Distance to the site's neighbours and change in volume per atom across point defects in crystals that contain ruthenium

I ran PBE calculations in the unnamed plane-wave code for 14 point defects in crystals that contain ruthenium. The table gives their distance to the site's neighbours and change in volume per atom.

| crystal | crystal structure | defect | mean distance to neighbours (Å) | change in volume (%) |
|---|---|---|---|---|
| IrRu3O8 | R-3 | Cl-doped, cell of 24 atoms | 2.185 | 4.251 |
| ZrRuO4 | Cmmm | Bi-doped, cell of 24 atoms | 2.241 | 5.045 |
| LaRu3Si2 | P6/mmm | 25% Ga | 2.530 | 1.184 |
| TaRuSb | half-Heusler | Mn-doped, cell of 24 atoms | 2.613 | −0.990 |
| Ta3Ru5B2 | P4/mbm | Ti-doped, cell of 40 atoms | 2.620 | −0.585 |
| TiNbAl2Ru4 | R-3m | Ta-doped, cell of 32 atoms | 2.659 | 0.006 |
| AlGa5Ru6 | Pmmm | 16.7% Cu | 2.699 | 0.279 |
| RuSb2 | Pnnm | Cu-doped, cell of 24 atoms | 2.701 | 0.978 |
| Co3RuSi4 | R3 | 12.5% Bi | 2.771 | 8.244 |
| Pt3Ru5 | Pmm2 | 8.33% Au | 2.786 | 0.474 |
| RhRu3 | P-6m2 | 16.7% Au, −0.5% biaxial strain in the (0001) plane | 2.812 | 3.134 |
| CoIrRu2 | P3m1 | 16.7% Au | 2.814 | 2.606 |
| Ti3Ta3Cu2Ru4 | P-3m1 | 16.7% Sc | 2.922 | 1.020 |
| MgRuSn4 | I4/mcm | Ag-doped, cell of 24 atoms | 2.992 | −0.439 |

The distance to the site's neighbours of Ag-doped MgRuSn4 is the largest here, 2.992 Å. The distance to the site's neighbours of Cl-doped IrRu3O8 is the smallest, 2.185 Å. Sorting by distance to the site's neighbours doesn't bring the change in volume per atom into any clear order.